Calculated volume per atom and maximum atomic spin moment of crystals that contain calcium

Below are the volume per atom and maximum atomic spin moment of 11 crystals that contain calcium. They were calculated with PBE. The program was VASP. Mean atomic mass comes directly from the formula. The calculations do not produce it.

| crystal | structure | mean atomic mass (u) | volume per atom (Å³) | max. spin moment of an atom (μB) |
|---|---|---|---|---|
| CaMgFe4O8 | R3m | 29.7 | 11.34 | 3.48 |
| CaZnFe | Pmc2_1 | 53.8 | 20.84 | 2.48 |
| Ca3Ga4Fe4 | I-43m | 56.6 | 19.28 | 1.80 |
| CaMn3Al9 | C2/m | 34.4 | 15.66 | 1.68 |
| Ca4Co3BC4 | C2/m | 33.0 | 16.13 | 1.08 |
| Ca2VTeO6 | C2/m | 35.5 | 12.65 | 1.00 |
| Ca3Co3Cu5Sn4 | Cc | 72.6 | 18.20 | 0.96 |
| Ca3InNi3 | Pnma | 58.7 | 21.32 | 0.00 |
| CaAlGa2Ni2 | Cmcm | 54.0 | 16.58 | 0.00 |
| Ca3NiPd6P4 | C2/m | 67.2 | 16.76 | 0.00 |
| SrCa2Fe6As6 | C2/m | 63.5 | 17.11 | 0.00 |

In most cases, the crystal with the higher mean atomic mass has the smaller maximum atomic spin moment. CaZnFe and Ca4Co3BC4 form an exception. CaZnFe has the higher mean atomic mass of the two, with 53.8 u against 33.0 u. Its maximum atomic spin moment, however, is larger, with 2.48 μB against 1.08 μB.